Maximum atomic spin moment and lattice parameter a in a set of crystals of space group P-42_1m that contain oxygen

The table gives calculated maximum atomic spin moment and lattice parameter a for 14 crystals of space group P-42_1m that contain oxygen. The calculations were done in VASP 6.6.1 at the PBE+U level.

```
crystal     max. spin moment of an atom (μB)  a (Å)
Ca2MnSi2O7                              4.59   8.02
Na2V2CoO7                               2.67   8.39
K2V2CoO7                                2.68   8.58
K2V2CuO7                                0.57   8.77
Li2V2ZnO7                               0.00   8.40
Ba2FeSi2O7                              3.73   8.41
Ba2MnSn2O7                              4.57   8.84
Ca2Co2SiO7                              2.95   7.77
Gd2Zn2SiO7                              6.84   7.74
Ca2Cr2BO7                               2.57   7.50
Ca2MnSn2O7                              4.56   8.69
K2V2FeO7                                3.71   8.76
Rb2V2CrO7                               3.64   9.05
Na2MgV2O7                               0.00   8.41
```

The lattice parameter a ranges from 7.50 Å for Ca2Cr2BO7 up to 9.05 Å for Rb2V2CrO7. For these crystals, the lattice parameter a does not follow the maximum atomic spin moment in any obvious way. On average, the lattice parameter a is 7.98 Å for the 4 crystals that contain silicon and 8.54 Å for the rest.